### Crystals that contain barium: effective electron mass and minimum direct gap

We look at the effective electron mass and minimum direct gap of 14 crystals that contain barium. The numbers are calculated, not measured. The method is LDA (VWN), and the program is FLEUR MaX-R8.1. Structure relaxation was done separately, with PBEsol. The mean atomic mass follows from the formula, not from the calculations.

```
crystal,structure,electron mass (mₑ),minimum direct gap (eV),mean atomic mass (u)
Ba2BiPO6,Fm-3m,0.413,2.99,61.1
Ba2BiAsO6,Fm-3m,0.297,2.45,65.5
BaTiO3,cubic perovskite,0.552,1.84,46.6
Ba2ZrPbO6,P4/mmm,0.206,0.86,66.9
Ba2ZrPbO6,I4/m,0.374,2.15,66.9
BaMg2Sb2,P-3m1,0.316,1.47,85.9
BaSrHf2O6,Fm-3m,0.456,3.58,67.8
BaAlGeH,P3m1,0.254,1.17,59.5
BaAgSF,P4/nmm,0.340,1.38,74.1
BaO2,I4/mmm,0.560,2.05,56.4
BaTiO3,P4mm,0.593,2.14,46.6
BaCuSF,P4/nmm,0.488,1.46,63.0
BaHfAl2O6,P4/mmm,0.526,2.49,46.6
BaF2,fluorite,0.478,6.72,58.4
```

The effective electron mass and the mean atomic mass tend to move in opposite directions. A larger effective electron mass mostly comes with a lower mean atomic mass. BaSrHf2O6 and BaAlGeH do not fit the tendency. BaSrHf2O6 has a larger effective electron mass (0.456 mₑ, against 0.254 mₑ for BaAlGeH). Its mean atomic mass is higher all the same (67.8 u, against 59.5 u). BaMg2Sb2 and Ba2ZrPbO6 (P4/mmm) give another counterexample. Here BaMg2Sb2 has a larger effective electron mass than Ba2ZrPbO6 (P4/mmm), at 0.316 mₑ versus 0.206 mₑ. But the mean atomic mass of BaMg2Sb2 is higher, at 85.9 u versus 66.9 u.